## Table of volume per atom and density for crystals of space group Pmmn

For 15 crystals of space group Pmmn we calculated the volume per atom and density with PBE in the unnamed plane-wave code, and the results are gathered in the table below. The mean atomic mass is included for reference and is fixed by the formula, not by any calculation.

| crystal | mean atomic mass (u) | volume per atom (Å³) | density (g/cm³) |
|---|---|---|---|
| Ni2PtSi3 | 66 | 12.83 | 8.6 |
| PbO | 112 | 23.17 | 8.0 |
| NaOs | 107 | 22.28 | 7.9 |
| As | 75 | 20.84 | 6.0 |
| ZnO | 41 | 13.47 | 5.0 |
| Ti2NiSi3 | 40 | 13.84 | 4.8 |
| GaAs | 72 | 26.16 | 4.6 |
| KScSe2 | 60 | 26.77 | 3.8 |
| SrScS2 | 49 | 23.55 | 3.5 |
| Sr2Br | 85 | 42.40 | 3.3 |
| SiB2 | 17 | 8.78 | 3.1 |
| Al2O5 | 19 | 11.42 | 2.8 |
| Al3H | 20 | 13.52 | 2.5 |
| NaBe3 | 13 | 15.46 | 1.3 |
| Li2H | 5 | 11.77 | 0.7 |

There is a general tendency for the mean atomic mass to be higher in crystals whose volume per atom is larger, with some exceptions. KScSe2 and NaOs break the pattern: KScSe2 has the larger volume per atom of the two (26.77 Å³ versus 22.28 Å³), and still its mean atomic mass (60 u) is lower than that of NaOs (107 u). A similar volume per atom does not guarantee a similar mean atomic mass, as PbO and SrScS2 show. Their volume per atom values are 23.17 Å³ and 23.55 Å³, but their mean atomic mass values are 112 u and 49 u.